**Calculated effective hole mass and lattice parameter a for crystals of space group P-4m2 that contain phosphorus**

This table collects calculated effective hole mass and lattice parameter a for 8 crystals of space group P-4m2 that contain phosphorus. The calculations used MS2 and were carried out in GPAW.

| crystal | hole mass (mₑ) | a (Å) |
|---|---|---|
| Na2InCuP2 | 0.2 | 4.06 |
| AlInP2 | 0.3 | 4.01 |
| GaBP2 | 0.3 | 3.49 |
| GaAlP2 | 0.3 | 3.88 |
| Na2LiInP2 | 0.3 | 4.17 |
| GaInP2 | 0.2 | 4.01 |
| GaIn2BP4 | 0.2 | 3.78 |
| InBP2 | 0.3 | 3.56 |

No consistent trend links the effective hole mass to the lattice parameter a across these crystals.